### A table of crystals of space group C2/m with their effective hole mass and minimum direct gap

The following table holds 13 crystals of space group C2/m. For each of them the effective hole mass and minimum direct gap were calculated with PBE, and the program used was VASP.

| crystal | hole mass (mₑ) | minimum direct gap (eV) |
|---|---|---|
| Ba2LaTaO6 | 1.8 | 3.7 |
| Sr2TaInN4 | 0.5 | 1.1 |
| Rb2MoO4 | 4.1 | 4.5 |
| TlBiTeSe | 0.2 | 0.4 |
| Y4AlN5 | 0.4 | 1.1 |
| Al2Ga2GeO8 | 3.5 | 2.8 |
| Mg6ZnGeSe8 | 0.7 | 1.3 |
| HgSiO3 | 1.4 | 0.5 |
| Sc2GaN3 | 0.5 | 1.1 |
| MgZnSiO4 | 3.1 | 3.1 |
| Ca2SnPbO6 | 1.6 | 1.1 |
| SiGe3O8 | 1.4 | 1.9 |
| ZnPb5Se2S4 | 0.3 | 1.2 |

There is a tendency for the effective hole mass and the minimum direct gap to rise together: crystals with a larger effective hole mass usually have a larger minimum direct gap. One exception: HgSiO3 has a larger effective hole mass than ZnPb5Se2S4 (1.4 mₑ against 0.3 mₑ), while its minimum direct gap is smaller (0.5 eV against 1.2 eV).

Whether all of these crystals can be made is not something these calculations reveal. Some exist only on paper.